For 12 crystals of space group P-43m, the formation energy and linear thermal expansion coefficient at 300 K given here were computed at the PET-OMAD-S level using UPET.

```
crystal      formation energy (eV/atom)  linear thermal expansion at 300 K (×10⁻⁶/K)
Si3GeC4                           -0.10                                         2.72
Si3SnC4                            0.08                                         2.55
Na5Li3Te4                         -0.91                                        28.23
Zn3BeS4                           -0.88                                         6.28
Al3BN4                            -1.24                                         3.45
GeC7                               0.67                                         2.53
Ta3NbRu4Sb4                       -0.37                                         5.12
Si7Ge                              0.00                                         2.47
K7NaSe4                           -1.07                                        33.80
Li4Zn4PN3                         -0.31                                        18.62
AlB3P4                            -0.22                                         3.56
Li4Al4SiGe3                       -0.27                                        13.42
```

Among the crystals listed, GeC7 has the highest formation energy, at 0.67 eV/atom, while Al3BN4 has the lowest, at -1.24 eV/atom. A larger linear thermal expansion coefficient at 300 K usually goes with a lower formation energy in this table.

A case that does not fit is the comparison of Li4Zn4PN3 (linear thermal expansion coefficient at 300 K 18.62 ×10⁻⁶/K, formation energy -0.31 eV/atom) with Al3BN4 (linear thermal expansion coefficient at 300 K 3.45 ×10⁻⁶/K, formation energy -1.24 eV/atom), where the larger linear thermal expansion coefficient at 300 K is accompanied by a higher formation energy. For the 3 entries that contain carbon, the formation energy averages 0.22 eV/atom. The corresponding mean for the other entries is -0.59 eV/atom.